We computed maximum atomic spin moments with PBEsol in FLEUR for 18 crystals that contain sulfur, and the table gives the results. Before these calculations, the crystal structures were relaxed with a different method, PBE. The mean atomic mass simply comes from the formula and is not an output of the calculations.

```
crystal              max. spin moment of an atom (μB)  mean atomic mass (u)
EuS (rock salt)                                 6.724                 92.01
Co2SO (R-3m)                                    1.937                 41.48
Cr2CuS4 (spinel)                                2.645                 42.25
CaNiSO (Pmmm)                                   0.663                 36.71
MnS (NiAs type)                                 3.860                 43.50
ErS (NiAs type)                                 2.273                 99.66
Fe2SO (R-3m)                                    3.073                 39.94
Ni2SO (R-3m)                                    0.701                 41.36
MoSO (half-Heusler)                             1.506                 48.00
Gd2SO2 (P-3m1)                                  6.886                 75.71
HoS (rock salt)                                 3.408                 98.50
NiS (rock salt)                                 0.000                 45.38
Cr2S3 (R-3)                                     2.517                 40.03
NdS (rock salt)                                 3.428                 88.15
MnCdS2 (R-3m)                                   4.322                 57.87
Mn2SO (R-3m)                                    4.143                 39.48
ErS (rock salt)                                 2.302                 99.66
TiCrS2 (P-3m1)                                  2.861                 41.00
```

For the maximum atomic spin moment, the extremes are Gd2SO2 (6.886 μB) and NiS (0.000 μB). Sorting the table by mean atomic mass does not bring the maximum atomic spin moment into any clear order. Taking the 3 crystals that contain nickel on their own gives a mean maximum atomic spin moment of 0.455 μB, against 3.459 μB for the others.